The table lists surface energy, mean nearest-neighbour distance, density of states near the Fermi level and work function for 11 films that contain sulfur, calculated with PBEsol in VASP.

| crystal | crystal structure | film | surface energy (J/m²) | mean nearest-neighbour distance (Å) | DOS within 0.2 eV of the Fermi level (states/eV per atom) | work function (eV) |
|---|---|---|---|---|---|---|
| Ni3S2(0001) | R32 | 7.0 Å | 1.54 | 2.1872 | 1.090 | 5.344 |
| NiS(110) | rock salt | 13.2 Å | 0.92 | 2.2630 | 0.807 | 5.020 |
| NiS2(110) | Pa-3 | 5.9 Å | 0.74 | 2.1100 | 0.670 | 5.128 |
| Ni2SeS(11-20) | P-6m2 | 5.3 Å | 0.65 | 2.2546 | 0.753 | 5.040 |
| PtS2(001) | Pnnm | 9.2 Å | 0.63 | 2.2487 | 0.513 | 5.026 |
| CoNiS2(10-10) | P-3m1 | 5.8 Å | 0.56 | 2.2253 | 0.891 | 5.369 |
| NbS2(100) | rutile | 15.0 Å | 0.55 | 2.3741 | 0.621 | 5.499 |
| TlCu2S2(101) | I4/mmm | 10.7 Å | 0.45 | 2.4356 | 0.519 | 5.314 |
| ZnNiS4(010) | P2_1/c | 11.4 Å | 0.32 | 2.1657 | 0.460 | 4.875 |
| BaTaS3(10-10) | P6_3/mmc | 17.7 Å | 0.30 | 2.6303 | 0.302 | 3.063 |
| NaMoSO(11-20) | R3m | 7.6 Å | 0.23 | 2.1334 | 0.366 | 2.727 |

Of all entries, Ni3S2(0001) has the highest density of states near the Fermi level, 1.090 states/eV per atom, and BaTaS3(10-10) the lowest density of states near the Fermi level, 0.302 states/eV per atom. On the whole, density of states near the Fermi level follows surface energy: the higher the surface energy, the higher the density of states near the Fermi level, with exceptions. Compare NiS2(110) and CoNiS2(10-10). NiS2(110) has a higher surface energy (0.74 J/m² vs 0.56 J/m²), but its density of states near the Fermi level is lower: 0.670 states/eV per atom vs 0.891 states/eV per atom.